Results for films that contain selenium: surface energy and work function

I have now computed surface energy and work function for 11 films that contain selenium with LDA, running VASP 6.6.1, and the results are collected in the following table.

```
crystal         crystal structure    film  surface energy (J/m²)  work function (eV)
SeS(001)                   P4/mmm  11.0 Å                   0.27                 5.4
Pt2TeSeS2(010)                 Cm   7.5 Å                   1.26                 5.4
NiSe(10-10)             NiAs type   9.4 Å                   0.75                 5.3
AgSe(010)                    C2/c   6.2 Å                   0.81                 5.2
PdSe2(010)                   Pa-3  12.5 Å                   0.44                 5.0
Sb4Te5Se(110)                C2/m  10.7 Å                   0.48                 5.0
PdPtSe2S2(001)             P2_1/c  11.3 Å                   0.75                 4.9
Pb5SeS4(100)               I4/mmm   6.3 Å                   0.69                 4.6
PbSe(110)               rock salt   6.4 Å                   0.66                 4.5
Mn3SeS2(010)                 Immm   9.8 Å                   0.44                 4.4
LaSe(110)               rock salt  10.6 Å                   1.12                 2.7
```

As far as these results go, there is no clear link between surface energy and work function.